**Bulk modulus, Young's modulus and minimum optical phonon frequency across crystals of space group Pmmm**

Below are 10 crystals of space group Pmmm. The bulk modulus, Young's modulus and minimum optical phonon frequency in the table come from PET-OMat-S calculations run in UPET.

```
crystal      bulk modulus (GPa)  Young's modulus (GPa)  min. optical phonon at Γ (cm⁻¹)
NbV2WSi8                 174.69                  308.7                              166
Cr3GeO8                  199.91                  215.7                              113
PtIrWMo                  287.98                  397.2                               83
MnFe3Pd2Pt2              119.78                  139.8                               82
Sc4AlInIr2                99.24                  110.4                               51
Hf2TiNbSi4               132.42                  124.8                              -31
CsPbI2Cl                  14.47                   11.0                              -32
HfTiTa2Si4               152.46                  155.3                              -38
CsSnI2Cl                  15.09                   14.2                              -90
CsGeI2Cl                  17.61                   22.5                             -180
```

There is a tendency for the Young's modulus to be higher where the minimum optical phonon frequency is higher. The trend breaks for Sc4AlInIr2 and HfTiTa2Si4. Although Sc4AlInIr2 has the higher minimum optical phonon frequency of the two (51 cm⁻¹ and -38 cm⁻¹), its Young's modulus is lower, at 110.4 GPa against 155.3 GPa. A close match in minimum optical phonon frequency does not mean a close Young's modulus. PtIrWMo and MnFe3Pd2Pt2 have 83 cm⁻¹ and 82 cm⁻¹, but 397.2 GPa and 139.8 GPa.

Read the negative values in the phonon table as imaginary frequencies. An imaginary frequency tells you the structure is not stable in this form.